Results for crystals that contain nitrogen: c-axis lattice thermal conductivity at 300 K, Young's modulus, phonon-limited electron mobility at 300 K and effective electron mass

For 6 crystals that contain nitrogen, c-axis lattice thermal conductivity at 300 K, Young's modulus, phonon-limited electron mobility at 300 K and effective electron mass were calculated with PBEsol in Quantum ESPRESSO and are given in the table. The mobility also draws on other calculations: HSE06 bands from VASP, and GGA electron–phonon couplings from Quantum ESPRESSO.

\begin{tabular}{lrrrrr}
\hline
crystal & structure & c-axis lattice thermal conductivity at 300 K (W/(m K)) & Young's modulus (GPa) & electron mobility at 300 K (cm²/(V s)) & electron mass (mₑ) \\
\hline
Zr2SN2 & P-3m1 & 9 & 217 & 206.2 & 0.422 \\
Al2GaN3 & I4/mmm & 19 & 474 & 317.6 & 0.454 \\
AlB2N3 & I-4m2 & 132 & 535 & 540.6 & 0.427 \\
Al2InN3 & I-4m2 & 51 & 226 & 714.0 & 0.205 \\
AlIn2N3 & P-3m1 & 8 & 295 & 1317.6 & 0.138 \\
BN & wurtzite & 664 & 873 & 2473.9 & 0.408 \\
\hline
\end{tabular}

A tendency showed between c-axis lattice thermal conductivity at 300 K and Young's modulus: the two mostly rose together. The comparison of Zr2SN2 with AlIn2N3 ran the other way. With 9 W/(m K) against 8 W/(m K), Zr2SN2 had the higher c-axis lattice thermal conductivity at 300 K, yet its Young's modulus of 217 GPa was lower than the 295 GPa of AlIn2N3. The highest Young's modulus was found for BN, at 873 GPa. The lowest Young's modulus was that of Zr2SN2, at 217 GPa.